For 8 crystals of space group P-3m1 that contain nitrogen, the maximum zone-centre phonon frequency without LO shift and lattice parameter a were calculated with PBEsol using the unnamed plane-wave code and are given below.

```
crystal     max. phonon at Γ, no LO shift (cm⁻¹)  a (Å)
Hf3Mo3C2N4                                638.83  3.039
Li2SnN2                                   572.54  3.257
Zr2TaC2N                                  643.51  3.221
Zr8Mo4CN3                                 551.60  3.142
Zr3Mo3C2N4                                612.45  3.054
HfTi2N3                                   578.60  3.060
Ti3Mo3C2N4                                658.51  2.908
Fe2N3                                    1391.91  2.737
```

Crystals with a higher maximum zone-centre phonon frequency without LO shift tend to have a smaller lattice parameter a. An exception is formed by Zr2TaC2N and Zr3Mo3C2N4: Zr2TaC2N has the higher maximum zone-centre phonon frequency without LO shift (643.51 cm⁻¹ against 612.45 cm⁻¹), yet its lattice parameter a is larger (3.221 Å against 3.054 Å). Along the series Ti3Mo3C2N4 658.51 cm⁻¹, Zr3Mo3C2N4 612.45 cm⁻¹, Hf3Mo3C2N4 638.83 cm⁻¹, where only one element changes down a group, the maximum zone-centre phonon frequency without LO shift rises at some steps and falls at others.